# Lattice parameter a, density and formation energy of crystals of space group I4/mcm that contain tellurium

The lattice parameter a, density and formation energy of 10 crystals of space group I4/mcm that contain tellurium were computed at the PET-OMAD-S level with UPET. The table below collects the results. The mean atomic mass was not a result of the calculations. It followed directly from the formula.

```
crystal,a (Å),density (g/cm³),mean atomic mass (u),formation energy (eV/atom)
K4PbTe3,9.17,4.374,93,-0.771
KAlTe2,8.49,4.294,80,-0.759
KInTe2,8.56,5.104,102,-0.677
AlInTe2,8.34,5.703,99,-0.347
ZnPbTe2,7.86,8.048,132,-0.271
GaInTe2,8.25,6.419,110,-0.268
InTe,8.33,6.585,121,-0.256
ZnCdTe2,7.33,7.268,108,0.047
ZnSnTe2,7.49,7.109,110,0.063
ZnGeTe2,7.55,6.747,98,0.119
```

The calculated lattice parameter a was largest for K4PbTe3 (9.17 Å) and smallest for ZnCdTe2 (7.33 Å). A larger lattice parameter a generally went together with a lower formation energy.

InTe and ZnPbTe2 did not follow this tendency. InTe had the larger lattice parameter a of the two (8.33 Å against 7.86 Å), but its formation energy of -0.256 eV/atom was higher than the -0.271 eV/atom of ZnPbTe2. ZnGeTe2 and ZnCdTe2 formed a further exception: ZnGeTe2 had the larger lattice parameter a of the two (7.55 Å against 7.33 Å), yet its formation energy of 0.119 eV/atom was higher than the 0.047 eV/atom of ZnCdTe2.